### Mean nearest-neighbour distance and density of states at the Fermi level of crystals that contain vanadium

For 15 crystals that contain vanadium, the mean nearest-neighbour distance and density of states at the Fermi level were calculated with r2SCAN using the unnamed plane-wave code. The values are given below.

| crystal | mean nearest-neighbour distance (Å) | DOS at the Fermi level (states/eV per atom) |
|---|---|---|
| VSiC2 (P6_3mc) | 1.9056 | 0.500 |
| VO2 (rutile) | 1.9096 | 0.422 |
| VSiC2 (P-4m2) | 1.9162 | 0.385 |
| VO2 (fluorite) | 2.0399 | 0.541 |
| VN (rock salt) | 2.0491 | 0.867 |
| VC (rock salt) | 2.0720 | 0.542 |
| VO (rock salt) | 2.0797 | 1.158 |
| TaV2MoCN3 (P3m1) | 2.1102 | 0.258 |
| NbV3C4 (Pm-3m) | 2.1250 | 0.536 |
| VB (rock salt) | 2.1344 | 0.228 |
| Nb3VN4 (Imm2) | 2.1638 | 0.094 |
| ZrVC2 (P4/mmm) | 2.2052 | 0.487 |
| V4In2BO (P-3m1) | 2.2655 | 0.676 |
| VSi (rock salt) | 2.4339 | 0.917 |
| VSiGe (I4mm) | 2.5830 | 0.392 |

No consistent tendency linking density of states at the Fermi level to mean nearest-neighbour distance can be made out from these data. In terms of density of states at the Fermi level, VO comes out on top with 1.158 states/eV per atom, and Nb3VN4 at the bottom with 0.094 states/eV per atom.